# The bulk modulus, Poisson's ratio, mean nearest-neighbour distance and Young's modulus of crystals of space group P2/m

Calculations with LDA in CP2K 2026.2 supplied the bulk modulus, Poisson's ratio, mean nearest-neighbour distance and Young's modulus of the 8 crystals of space group P2/m shown in the table.

\begin{tabular}{lrrrr}
\hline
crystal & bulk modulus (GPa) & Poisson's ratio & mean nearest-neighbour distance (Å) & Young's modulus (GPa) \\
\hline
BiSbTe3 & 40 & 0.2460 & 3.03 & 61.48 \\
BiSbTeSe2 & 45 & 0.2459 & 2.89 & 68.78 \\
TiSnSe2S2 & 45 & 0.2964 & 2.50 & 55.53 \\
Sb2TeSeS & 47 & 0.2428 & 2.80 & 72.01 \\
GeSn3 & 50 & 0.2502 & 2.63 & 74.28 \\
Ge2Sn4Te3Se3 & 56 & 0.2259 & 2.96 & 92.28 \\
Si3Ge & 91 & 0.2167 & 2.34 & 155.43 \\
Sc2AlInN4 & 224 & 0.2469 & 2.16 & 340.81 \\
\hline
\end{tabular}

In most pairs of crystals, the one whose bulk modulus is higher has the smaller mean nearest-neighbour distance. Ge2Sn4Te3Se3 has a higher bulk modulus than TiSnSe2S2 (56 GPa against 45 GPa), yet its mean nearest-neighbour distance is larger, at 2.96 Å against 2.50 Å. Of all entries, the largest mean nearest-neighbour distance belongs to BiSbTe3 (3.03 Å) and the smallest mean nearest-neighbour distance to Sc2AlInN4 (2.16 Å).